Computed minimum direct gaps for crystals of three elements

For 10 crystals of three elements, the minimum direct gaps come from calculations with GLLB-SC in GPAW 26.7.0. The table collects them. The crystal structures were relaxed beforehand with another method, PBE. The mean atomic mass column is not computed. It is fixed by the chemical formula.

```
crystal   structure  minimum direct gap (eV)  mean atomic mass (u)
Pb3SeS2      I4/mmm                      1.1                 127.4
PtPbBr6        R-3m                      2.0                 110.2
K2SnTe3        Cmce                      1.9                  96.6
Zn3Te2Se       P3m1                      1.1                  88.4
MgZnTe2        P3m1                      2.1                  86.2
HfSiO4     I4_1/amd                      8.7                  45.1
MgZn3S4        P3m1                      3.8                  43.6
Mg3Zn5O8       Imm2                      3.8                  33.0
GaAlN2       Pmn2_1                      4.4                  31.2
TiSi3O8        Immm                      4.0                  21.7
```

The minimum direct gap and the mean atomic mass tend to move in opposite directions. A larger minimum direct gap usually comes with a lower mean atomic mass. An exception to the trend: PtPbBr6 has a larger minimum direct gap than Zn3Te2Se (2.0 eV against 1.1 eV), but a higher mean atomic mass (110.2 u against 88.4 u). HfSiO4 and Mg3Zn5O8 form one more exception. The minimum direct gap is larger for HfSiO4 (8.7 eV) than for Mg3Zn5O8 (3.8 eV). The mean atomic mass, however, is higher for HfSiO4. It is 45.1 u, compared with 33.0 u for Mg3Zn5O8. The mean minimum direct gap is 5.5 eV for the 3 crystals that contain oxygen, and 2.3 eV for the others.